## Calculated maximum atomic spin moments of crystals of space group Amm2

Here we list 16 crystals of space group Amm2 together with their maximum atomic spin moments. The values are results of r2SCAN calculations that we run in VASP. We relax the crystal structures with PBE+U before these calculations. The mean atomic mass is not a calculated result. It follows from the formula.

| crystal | max. spin moment of an atom (μB) | mean atomic mass (u) |
|---|---|---|
| KCoF4 | 3.2 | 29.0 |
| CaV2PbO6 | 1.0 | 44.5 |
| CsCo4Ag3F12 | 2.7 | 46.0 |
| Cs3Cd2CoF9 | 2.8 | 56.9 |
| K4ZnFe3F12 | 3.7 | 30.9 |
| V3NiO6F2 | 1.6 | 28.8 |
| Rb4FeCu3F12 | 4.3 | 40.8 |
| SrV2PbO6 | 1.0 | 49.3 |
| K3Li2VF9 | 1.6 | 23.5 |
| Cr2O3F | 2.7 | 28.5 |
| Na4FeCu3F12 | 4.2 | 28.3 |
| KMn4Ag3F12 | 4.6 | 40.5 |
| V4Mn2O9F3 | 3.9 | 28.6 |
| La3Co2PbO8 | 2.5 | 62.1 |
| V7MnO12F4 | 4.4 | 28.3 |
| SrV6O16 | 0.0 | 28.2 |

For maximum atomic spin moment, the values run between 0.0 μB for SrV6O16 and 4.6 μB for KMn4Ag3F12. The mean atomic mass does not follow the maximum atomic spin moment in any clear way here. The 12 crystals that contain fluorine have a mean maximum atomic spin moment of 3.3 μB, the others one of 1.1 μB.